## Mean nearest-neighbour distance and density in crystals that contain oxygen

Calculated with rev-vdW-DF2 in VASP: mean nearest-neighbour distance and density of 14 crystals that contain oxygen. The formula alone gives the mean atomic mass. It is not an output of the calculations.

```
crystal	mean nearest-neighbour distance (Å)	density (g/cm³)	mean atomic mass (u)
Si3GeO8 (C2/m)	1.79	4.706	23.7
AuO2 (Fmmm)	1.97	7.668	76.3
MnSeO4 (Ama2)	1.73	4.208	33.0
AlInO3 (R3m)	1.95	5.688	38.0
ZrW2O8 (P-3m1)	1.81	5.426	53.4
MgGe3O4 (P4mm)	2.04	4.213	38.3
Sn2H2O3 (R-3)	1.82	5.122	41.1
Zn3GeO4 (Cm)	1.94	5.274	41.6
Ba2ZnOsO6 (Fm-3m)	2.15	7.789	62.6
LaScO3 (Pnma)	2.16	5.776	46.4
HfCu2SnO4 (Cm)	2.10	7.442	61.0
In2TeO3 (Pma2)	2.10	5.251	67.5
AgPb4ClO4 (P4/n)	2.30	8.019	103.6
MgSn3O4 (Amm2)	2.11	5.175	55.6
```

- AgPb4ClO4 has the largest mean nearest-neighbour distance in the table, 2.30 Å. MnSeO4 has the smallest, 1.73 Å.
- Crystals with a higher mean atomic mass mostly have a larger mean nearest-neighbour distance as well.
- Against the trend, AuO2 has a higher mean atomic mass than LaScO3, 76.3 u against 46.4 u, and a mean nearest-neighbour distance that is smaller, 1.97 Å against 2.16 Å.
- Also against the tendency: ZrW2O8 has a higher mean atomic mass than MgGe3O4 (53.4 u and 38.3 u), while its mean nearest-neighbour distance is smaller (1.81 Å and 2.04 Å).